### Calculated volume per atom, density and band gap of crystals of two elements

Below are the volume per atom, density and band gap of 10 crystals of two elements. They come from PBE+D3(BJ)-ATM calculations in the unnamed code. The mean atomic mass is not a calculated result. It follows from the formula.

| crystal | mean atomic mass (u) | volume per atom (Å³) | density (g/cm³) | band gap (eV) |
|---|---|---|---|---|
| KCl (rock salt) | 37.27 | 30.89 | 2.00 | 5.22 |
| SiC (I-4m2) | 20.05 | 10.53 | 3.16 | 0.00 |
| BN (wurtzite) | 12.41 | 5.89 | 3.50 | 5.20 |
| AlSb (zinc blende) | 74.37 | 29.14 | 4.24 | 1.22 |
| NbO2 (I4_1/amd) | 41.63 | 11.81 | 5.85 | 0.00 |
| GeO2 (rutile) | 34.88 | 9.60 | 6.03 | 1.38 |
| NbP (I4_1md) | 61.94 | 15.56 | 6.61 | 0.00 |
| LiAg3 (P6_3/mmc) | 82.64 | 16.26 | 8.44 | 0.00 |
| PtTe2 (CdI2 type) | 150.09 | 24.40 | 10.22 | 0.00 |
| YbO (rock salt) | 94.52 | 13.61 | 11.54 | 0.00 |

In most cases, a higher density goes with a higher mean atomic mass. An exception is BN. Its density of 3.50 g/cm³ is higher than the 2.00 g/cm³ of KCl. Its mean atomic mass of 12.41 u is lower than the 37.27 u of KCl. KCl has heavier atoms than BN, yet a lower density. Its volume per atom of 30.89 Å³, against 5.89 Å³ for BN, accounts for this. YbO has the highest density, 11.54 g/cm³. KCl has the lowest density, 2.00 g/cm³.